## Calculated volume per atom, density, shear modulus and bulk modulus of crystals of space group I4/mmm that contain cobalt

Table contents: volume per atom, density, shear modulus and bulk modulus of 9 crystals of space group I4/mmm that contain cobalt, from MEAM calculations performed with LAMMPS.

| crystal | volume per atom (Å³) | density (g/cm³) | shear modulus (GPa) | bulk modulus (GPa) |
|---|---|---|---|---|
| CoCu2 | 11.7 | 8.813 | 61.94 | 159 |
| Co2Cu | 11.4 | 8.784 | 74.75 | 180 |
| Mn2FeCoNi12 | 11.2 | 8.604 | 79.23 | 183 |
| Mn2FeCo5 | 11.3 | 8.422 | 45.98 | 194 |
| CoNi3 | 11.0 | 8.877 | 93.21 | 195 |
| Co2Ni | 11.0 | 8.874 | 87.92 | 200 |
| FeCo8 | 11.2 | 8.707 | 84.04 | 202 |
| Co4Pd | 11.8 | 9.590 | 104.95 | 221 |
| Co3Pd2 | 12.5 | 10.314 | 138.48 | 258 |

A higher bulk modulus is mostly accompanied by a higher shear modulus. Mn2FeCo5 deviates from this trend: its bulk modulus (194 GPa) exceeds that of Co2Cu (180 GPa), yet its shear modulus (45.98 GPa) is lower than that of Co2Cu (74.75 GPa).